This table lists the effective hole mass and effective electron mass of 8 crystals that contain cadmium. The values were calculated with PW91 in FLEUR. The crystal structures had been relaxed with PBEsol before these calculations. Calculations of this kind do not show whether all of these crystals can be made. Some of them exist only on paper.

```
crystal      structure  hole mass (mₑ)  electron mass (mₑ)
Mg2ZnCdO4         P4mm           0.669                0.25
CdPbSe2           R-3m           0.426                0.19
MgZnCd2S4         P3m1           0.457                0.18
MgZn2CdO4         P3m1           0.571                0.17
CdS           wurtzite           0.341                0.13
Cd4TeSeS2        I-42m           0.197                0.08
CdTe       zinc blende           0.147                0.06
CdSe       zinc blende           0.150                0.06
```

Of all crystals in the table, Mg2ZnCdO4 has the largest effective hole mass, at 0.669 mₑ. CdTe has the smallest effective hole mass, at 0.147 mₑ. In most cases, a larger effective hole mass goes with a larger effective electron mass. The trend does not hold for MgZn2CdO4 and CdPbSe2. MgZn2CdO4 has an effective hole mass of 0.571 mₑ, while CdPbSe2 has 0.426 mₑ. However, MgZn2CdO4 has an effective electron mass of 0.17 mₑ, which is smaller than the 0.19 mₑ of CdPbSe2.